This page collects calculated defect formation energy and outward shift of the neighbours for 14 aluminium vacancies. The calculations used PBEsol in GPAW.

| crystal | crystal structure | defect | defect formation energy (eV) | mean outward shift of neighbours (Å) |
|---|---|---|---|---|
| Al3Sn | I4/mmm | Al vacancy (site 2 of 2), cell of 31 atoms | 0.190 | -0.06 |
| Al4Ga | C2/m | Al vacancy (next to 9 Al and 3 Ga), cell of 34 atoms | 0.618 | -0.05 |
| TiAl4Mo | Amm2 | Al vacancy (site 2 of 4), −1% biaxial strain in the (010) plane, cell of 35 atoms | 1.542 | -0.04 |
| Al2Se3 | Cc | Al vacancy (site 2 of 2), cell of 29 atoms | 1.703 | -0.24 |
| TiAlGa | I4_1md | Al vacancy (next to 2 Al, 4 Ga and 6 Ti), cell of 23 atoms | 1.964 | -0.04 |
| Nb3Al5 | Pmmm | Al vacancy (site 1 of 4), cell of 31 atoms | 2.023 | -0.03 |
| Al10WMo | P312 | Al vacancy (site 1 of 5), cell of 35 atoms | 2.031 | -0.04 |
| GaAlAs2 | Cm | Al vacancy (site 2 of 3), cell of 23 atoms | 3.613 | -0.16 |
| AlInAs2 | P-4m2 | Al vacancy, cell of 31 atoms | 3.860 | -0.28 |
| Al5As4P | I-4 | Al vacancy (next to 4 As), cell of 29 atoms | 4.221 | -0.24 |
| Nb6AlIn | Pm-3 | Al vacancy, cell of 31 atoms | 4.242 | 0.03 |
| Al2AsP | R3m | Al vacancy (next to 1 As and 3 P), −1% biaxial strain in the (0001) plane, cell of 27 atoms | 4.846 | -0.18 |
| AlP | I-4m2 | Al vacancy, −2% biaxial strain in the (001) plane, cell of 31 atoms | 4.910 | -0.26 |
| ScAl3O6 | R3 | Al vacancy (site 3 of 3), cell of 39 atoms | 11.941 | 0.18 |

The defect formation energy ranges from 0.190 eV for the Al vacancy in Al3Sn to 11.941 eV for the Al vacancy in ScAl3O6. Sorting by outward shift of the neighbours does not bring any clear order into the defect formation energy.

These are neutral defects. Atoms removed or added are exchanged with the pure elements.